# Selected crystals that contain oxygen and their calculated mean nearest-neighbour distance and density

This table gives calculated values of the mean nearest-neighbour distance and density for 19 crystals that contain oxygen. The calculations used MACE-MPA-0 and were carried out in MACE. Whether each of these crystals can be made is not settled by calculations of this type, and some have so far been described only on paper.

| crystal | structure | mean nearest-neighbour distance (Å) | density (g/cm³) |
|---|---|---|---|
| Ba2SeO | P3m1 | 2.73 | 4.2 |
| NaCeO2 | I4_1/amd | 2.41 | 5.2 |
| Ba2InSbO6 | R-3 | 2.22 | 6.8 |
| Ba3Ti2NbO9 | Cmmm | 2.20 | 6.1 |
| GaCuSeO | R3m | 2.16 | 5.5 |
| SrCaScReO6 | F-43m | 2.15 | 5.8 |
| SrCaZrTiO6 | P4/n | 2.10 | 4.7 |
| Mg3Zr2O7 | Cmc2_1 | 2.05 | 4.3 |
| InGaZnO4 | Imma | 2.05 | 6.2 |
| MgCdO2 | Pm | 2.04 | 4.8 |
| Hf2TiWO8 | C222 | 2.02 | 7.3 |
| LaYAl2O6 | I-42m | 2.02 | 5.8 |
| AlIn3O6 | R3 | 2.01 | 6.5 |
| Ti3NbO8 | C2/m | 1.99 | 4.5 |
| TiTaO4 | P-4m2 | 1.97 | 7.7 |
| LuScTa2O8 | C2 | 1.96 | 8.4 |
| LaYCu2O4 | P2/m | 1.96 | 5.1 |
| MnO2 | P4_2nm | 1.91 | 4.9 |
| ZrTiGe2O8 | I-4m2 | 1.82 | 4.9 |

The highest density in the table belongs to LuScTa2O8, with 8.4 g/cm³. The lowest density is that of Ba2SeO, with 4.2 g/cm³. In the present set, the density offers no clear indication of the mean nearest-neighbour distance. The 3 crystals that contain zirconium have a mean density of 4.6 g/cm³, while the remaining crystals have a mean of 5.9 g/cm³.